We consider 10 crystals of space group Fm-3m. For each of them, minimum optical phonon frequency, formation energy and effective electron mass were calculated with PBE, using CP2K.

| crystal | min. optical phonon at Γ (cm⁻¹) | formation energy (eV/atom) | electron mass (mₑ) |
|---|---|---|---|
| ScPb2BiO6 | -170 | -1.5389 | 0.4 |
| Sr2HfSnO6 | -147 | -2.7626 | 0.3 |
| ScPb2SbO6 | -143 | -1.7343 | 0.3 |
| LiRePb2O6 | -139 | -1.5625 | 0.7 |
| TiSnPb2O6 | -128 | -1.7585 | 0.3 |
| Ag2SeBr6 | -79 | -0.1445 | 0.3 |
| Ba2TiPbO6 | -32 | -2.3810 | 0.3 |
| Cs2AgAsCl6 | 48 | -1.2777 | 0.3 |
| Li6HgCl8 | 58 | -1.6126 | 0.5 |
| K2TaSbO6 | 124 | -2.0117 | 0.4 |

The minimum optical phonon frequency ranges from -170 cm⁻¹ for ScPb2BiO6 to 124 cm⁻¹ for K2TaSbO6. So K2TaSbO6 has the highest value, and ScPb2BiO6 has the lowest. Does the effective electron mass follow the minimum optical phonon frequency? For these crystals, no clear pattern emerges. Of the crystals in the table, 5 contain lead. Their average minimum optical phonon frequency is -122 cm⁻¹. For the remaining crystals the average is 1 cm⁻¹. Look at the signs of the phonon frequencies in the table. A negative value marks an imaginary frequency. Such a frequency tells us that this form of the structure is not stable.